Listed here are 11 crystals that contain sodium together with their net spin moment per atom and volume per atom, as calculated in GPAW at the PBEsol level.

\begin{tabular}{lrrr}
\hline
crystal & structure & net moment per atom (μB) & volume per atom (Å³) \\
\hline
Na2OsBr3Cl3 & Fmm2 & 0.222 & 27.338 \\
NaMnFeAs2 & Cmme & 0.598 & 17.108 \\
CsNaNiF4 & I4mm & 0.286 & 16.925 \\
KNa2CrF6 & Fm-3m & 0.300 & 15.959 \\
Cs2NaNiF6 & Fm-3m & 0.100 & 15.881 \\
NaZr2CoF11 & C2/m & 0.200 & 14.091 \\
Na3CoF6 & Fm-3m & 0.400 & 13.387 \\
Na2MnF6 & Fm-3m & 0.333 & 12.472 \\
Na2CuF4 & P2\_1/c & 0.143 & 12.275 \\
Na6Mn2AsPC2O14 & Pm & 0.385 & 12.275 \\
Na4AlGaNi2F14 & C2/m & 0.182 & 12.105 \\
\hline
\end{tabular}

The net spin moment per atom is largest for NaMnFeAs2, at 0.598 μB, and smallest for Cs2NaNiF6, at 0.100 μB. The net spin moment per atom shows no obvious dependence on the volume per atom across the table. Crystals that contain manganese, of which there are 3, have a mean net spin moment per atom of 0.439 μB. The rest average 0.229 μB. A similar volume per atom does not guarantee a similar net spin moment per atom: NaMnFeAs2 and CsNaNiF4 have a volume per atom of 17.108 Å³ and 16.925 Å³, but a net spin moment per atom of 0.598 μB and 0.286 μB.